Density and mean nearest-neighbour distance calculated for crystals that contain oxygen

The values in the table were obtained from MACE-MPA-0 calculations in MACE and cover the density and mean nearest-neighbour distance of 12 crystals that contain oxygen. The mean atomic mass in the table was not a result of the calculations but followed from the formula of each crystal.

| crystal | density (g/cm³) | mean nearest-neighbour distance (Å) | mean atomic mass (u) |
|---|---|---|---|
| LiCuRu2O6 (R32) | 5.992 | 1.91 | 36.9 |
| Al2O3 (P3_121) | 2.689 | 1.74 | 20.4 |
| NaLiB2O4 (C2) | 2.924 | 1.66 | 14.4 |
| YSc3O6 (Pmn2_1) | 4.597 | 2.12 | 32.0 |
| Sb4PClO4 (C2/m) | 5.398 | 2.27 | 61.7 |
| LaTi2AlO6 (Pmn2_1) | 5.290 | 1.95 | 35.8 |
| MgZn2O3 (P31m) | 4.566 | 2.00 | 33.8 |
| Ca2TaInO6 (P4/mmm) | 5.694 | 2.14 | 47.2 |
| MgZn2O3 (I4/mmm) | 5.601 | 2.14 | 33.8 |
| Ga2O3 (C2/m) | 5.695 | 1.89 | 37.5 |
| ZrSiO4 (Pmmm) | 4.682 | 1.90 | 30.6 |
| ZnCdO2 (Pm) | 7.330 | 2.21 | 52.4 |

The mean nearest-neighbour distance and the mean atomic mass mostly rose together: crystals with a larger mean nearest-neighbour distance generally showed a higher mean atomic mass. YSc3O6 did not follow this tendency. Its mean nearest-neighbour distance was larger than that of Ga2O3 (2.12 Å against 1.89 Å), yet its mean atomic mass was lower, at 32.0 u against 37.5 u. Of the crystals in the table, Sb4PClO4 had the largest mean nearest-neighbour distance, at 2.27 Å, and NaLiB2O4 the smallest mean nearest-neighbour distance, at 1.66 Å.